## Calculated density of states near the Fermi level, distance to the site's neighbours and change in volume per atom of point defects in crystals that contain phosphorus

Below are 14 point defects in crystals that contain phosphorus, each with its density of states near the Fermi level, distance to the site's neighbours and change in volume per atom as calculated with r2SCAN in VASP.

```
crystal	crystal structure	defect	DOS within 0.4 eV of the Fermi level (states/eV per atom)	mean distance to neighbours (Å)	change in volume (%)
LiCo6P4	P-6m2	12.5% Te	0.586	2.4212	5.529
LiFeP	P4/nmm	25% Cu	0.531	2.6840	-4.081
In3AsP2	P-3m1	8.33% Cd	0.461	2.7970	-0.209
Mn6Ni16P7	Fm-3m	Cl-doped, cell of 29 atoms	0.454	2.2487	0.812
TaWMo2P4	Amm2	25% S	0.439	2.4739	-0.072
CuPdP	P-62m	11.1% S	0.398	2.6062	1.464
TaNbP2	Pmm2	25% Hf	0.307	2.6048	1.687
WMoSb2P2	Cm	12.5% Te	0.267	2.7252	0.323
Cu3PTe4	I-42m	Cd-doped, cell of 32 atoms	0.263	2.8258	2.744
Ta2Nb2AsP3	C2	8.33% Si	0.223	2.5973	0.357
CaCuP	P6_3/mmc	25% Ge	0.177	2.3254	3.230
In4Sb2AsP	Cm	25% Si, +3% biaxial strain in the (001) plane	0.170	2.6165	-3.063
Al2In2Sb3P	R3m	Si-doped, cell of 32 atoms	0.141	2.5554	0.007
Ga6PN5	P3m1	C-doped, cell of 36 atoms	0.036	1.9527	-0.073
```

In this table, the change in volume per atom and the distance to the site's neighbours show no clear relation. The change in volume per atom ranges from -4.081 % for LiFeP with 25% Cu to 5.529 % for LiCo6P4 with 12.5% Te.